The table lists the maximum shift of a host atom and gap between filled and empty levels of 10 point defects in crystals that contain molybdenum. All values come from calculations with GFN1-xTB in tblite.

```
crystal     crystal structure                                                                    defect  max. shift of a host atom (Å)  gap between filled and empty levels (eV)
WMoSe2S2                P-6m2                                        Se-on-S antisite, cell of 24 atoms                           0.02                                       1.4
WMo3Se5S3                P3m1                          S-on-Se antisite (site 5 of 5), cell of 36 atoms                           0.03                                       0.8
W2Mo2Se7S                P3m1                          W-on-Mo antisite (site 2 of 2), cell of 36 atoms                           0.04                                       1.0
WMo3Se8                 P-6m2                          W-on-Mo antisite (site 1 of 2), cell of 36 atoms                           0.04                                       1.0
W3MoSe8                  Pmm2                                Se vacancy (site 1 of 4), cell of 23 atoms                           0.11                                       0.2
WMoSeS3                  P3m1                                 S vacancy (site 2 of 3), cell of 23 atoms                           0.15                                       0.6
W2Mo2Se5S3                 Pm                                         Cu interstitial, cell of 25 atoms                           0.32                                       0.0
WMoS4                   P-6m2  S interstitial, −3% biaxial strain in the (0001) plane, cell of 25 atoms                           0.80                                       0.8
WMoSe4                   Pmmn                                         Mo interstitial, cell of 25 atoms                           1.27                                       0.0
W2Mo2TeSe7               P3m1                                         Te interstitial, cell of 37 atoms                           1.58                                       0.1
```

A larger gap between filled and empty levels generally goes along with a smaller maximum shift of a host atom in this table, although the trend is not strict. The S interstitial in WMoS4 runs against this trend. Its gap between filled and empty levels is larger than that of the Se vacancy in W3MoSe8 (0.8 eV against 0.2 eV), yet its maximum shift of a host atom is larger (0.80 Å against 0.11 Å).

The 6 crystals that contain sulfur have a mean maximum shift of a host atom of 0.23 Å, the others a mean of 0.75 Å. Of all entries, the Te interstitial in W2Mo2TeSe7 has the largest maximum shift of a host atom (1.58 Å) and the Se-on-S antisite in WMoSe2S2 the smallest maximum shift of a host atom (0.02 Å).